Computed mean nearest-neighbour distance, maximum zone-centre phonon frequency without LO shift and density of states near the Fermi level for crystals that contain titanium

This table gives the mean nearest-neighbour distance, maximum zone-centre phonon frequency without LO shift and density of states near the Fermi level of 12 crystals that contain titanium. All values were calculated with r2SCAN using the unnamed plane-wave code.

| crystal | mean nearest-neighbour distance (Å) | max. phonon at Γ, no LO shift (cm⁻¹) | DOS within 0.2 eV of the Fermi level (states/eV per atom) |
|---|---|---|---|
| Ti2SnC (P6_3/mmc) | 2.3422 | 608.92 | 0.435 |
| TiWN2 (P-6m2) | 2.1470 | 633.74 | 0.155 |
| TiNiWMo (F-43m) | 2.6609 | 258.15 | 1.219 |
| Li4TiNb3 (Im-3m) | 2.7074 | 477.97 | 0.499 |
| TiAlN2 (P4/mmm) | 2.0684 | 616.04 | 0.249 |
| TiTaMoP3 (P3m1) | 2.4812 | 400.73 | 0.372 |
| Ti2AlGa (Pmmm) | 2.7822 | 322.25 | 0.708 |
| TiSi2 (fluorite) | 2.5662 | 313.90 | 0.699 |
| Ti3CdC (Pm-3m) | 2.2861 | 655.45 | 0.659 |
| Ti2AlB (P6_3/mmc) | 2.3693 | 620.28 | 0.585 |
| Ti3Al2WC2 (P3m1) | 2.2799 | 680.54 | 0.349 |
| TiS2 (P4_2/mnm) | 2.3693 | 403.86 | 0.076 |

- Crystals with a higher density of states near the Fermi level tend to have a larger mean nearest-neighbour distance as well, although the trend is not without exceptions.
- The tendency does not hold for Ti3CdC and TiTaMoP3. The density of states near the Fermi level of Ti3CdC is higher (0.659 states/eV per atom, against 0.372 states/eV per atom for TiTaMoP3). Its mean nearest-neighbour distance is smaller (2.2861 Å, against 2.4812 Å).
- The lowest density of states near the Fermi level in this set is that of TiS2 (0.076 states/eV per atom), and the highest is that of TiNiWMo (1.219 states/eV per atom).

Calculations of this kind cannot tell whether every crystal listed here can be synthesised, and some are known only as computed structures.